The values below are calculated with LDA in CP2K 2026.2 and cover the density, mean nearest-neighbour distance, formation energy and Fermi velocity of 6 crystals that contain boron.

| crystal | structure | density (g/cm³) | mean nearest-neighbour distance (Å) | formation energy (eV/atom) | mean Fermi velocity (×10⁵ m/s) |
|---|---|---|---|---|---|
| B2PN | R-3m | 3.694 | 1.90 | 0.76 | 9.883 |
| BSbP2 | P3m1 | 4.715 | 2.14 | 0.22 | 7.449 |
| InBSbAs | Pmm2 | 6.048 | 2.26 | 0.30 | 6.781 |
| TiVB2 | P4/mmm | 4.953 | 2.16 | −0.42 | 5.985 |
| MoB | WC type | 8.091 | 2.24 | 0.02 | 4.308 |
| VSiBC | R3m | 4.730 | 1.84 | −0.03 | 3.303 |

With 8.091 g/cm³, MoB tops the table in density, and B2PN comes last with 3.694 g/cm³. In most cases, the crystal with the larger mean nearest-neighbour distance also has the higher density. B2PN departs from this trend: its mean nearest-neighbour distance is larger than that of VSiBC (1.90 Å against 1.84 Å), yet its density is lower (3.694 g/cm³ against 4.730 g/cm³).